Computed Young's modulus and transverse speed of sound for crystals that contain lutetium

The values in the table are the Young's modulus and transverse speed of sound of 12 crystals that contain lutetium, each calculated with MACE-MPA-0 in MACE.

| crystal | structure | Young's modulus (GPa) | transverse speed of sound (km/s) |
|---|---|---|---|
| ErLu | WC type | 67 | 1.6 |
| LuNiBi | half-Heusler | 126 | 2.1 |
| Lu2TiNbO7 | Cm | 92 | 2.4 |
| ThLuAl6 | P-6m2 | 93 | 2.5 |
| Lu2NbAlO7 | Cm | 127 | 2.8 |
| LuTaO4 | P2_1 | 236 | 3.0 |
| LuTaO4 | Cmmm | 219 | 3.1 |
| LuY2ScO6 | R3 | 182 | 3.4 |
| LuYSc2O6 | R3 | 196 | 3.6 |
| Lu2Ti2O7 | Fd-3m | 257 | 3.7 |
| LuAl2GaO6 | R3 | 235 | 3.8 |
| Lu2TaNbSi4O16 | P-4m2 | 244 | 3.9 |

Where the transverse speed of sound was higher, the Young's modulus was usually higher too. One exception was LuYSc2O6 compared with LuTaO4 (P2_1). Its transverse speed of sound was higher, at 3.6 km/s versus 3.0 km/s, but its Young's modulus, at 196 GPa, was lower than the 236 GPa of LuTaO4 (P2_1). Averaged over the 9 crystals that contain oxygen, the Young's modulus came to 199 GPa. For the others it was 95 GPa. At one end of the range was Lu2Ti2O7, with a Young's modulus of 257 GPa. At the other was ErLu, with 67 GPa.